We calculated the mean nearest-neighbour distance and surface energy of 14 films that contain nitrogen. The method was PET-MAD-S 1.6. The calculations ran in UPET 0.3.1.

\begin{tabular}{lrrrr}
\hline
crystal & crystal structure & film & mean nearest-neighbour distance (Å) & surface energy (J/m²) \\
\hline
B4PN3(11-20) & P3m1 & 5.4 Å & 1.472 & -0.460 \\
ZnSnN2(100) & Pca2\_1 & 5.9 Å & 1.941 & 1.256 \\
MoN(110) & I4/mmm & 6.0 Å & 2.014 & 2.110 \\
ScCu2N2Cl(11-20) & P-6m2 & 7.9 Å & 2.026 & 0.705 \\
Nb2VN3(100) & Pmn2\_1 & 5.8 Å & 2.038 & 3.193 \\
HfTiN(100) & Pmn2\_1 & 6.3 Å & 2.039 & 2.612 \\
Ti4CN(100) & Cmmm & 14.1 Å & 2.073 & 2.688 \\
Zr2Ti3N5(001) & C2/m & 14.6 Å & 2.092 & 2.009 \\
HfTi2N3(001) & Immm & 18.5 Å & 2.113 & 3.025 \\
W2MoN3(10-10) & P-62m & 12.9 Å & 2.136 & 2.196 \\
SrZnNF(100) & P4/nmm & 5.5 Å & 2.162 & 0.883 \\
Sc2CN(110) & P4/mmm & 11.5 Å & 2.238 & 1.445 \\
Zr4CN(010) & Cmmm & 11.5 Å & 2.257 & 2.142 \\
Sr2N(11-20) & R-3m & 3.8 Å & 2.352 & 0.450 \\
\hline
\end{tabular}

Compare the surface energy with the mean nearest-neighbour distance. No clear pattern appears. Averaged over the 4 crystals that contain titanium, the surface energy is 2.583 J/m². Averaged over the others, it is 1.392 J/m².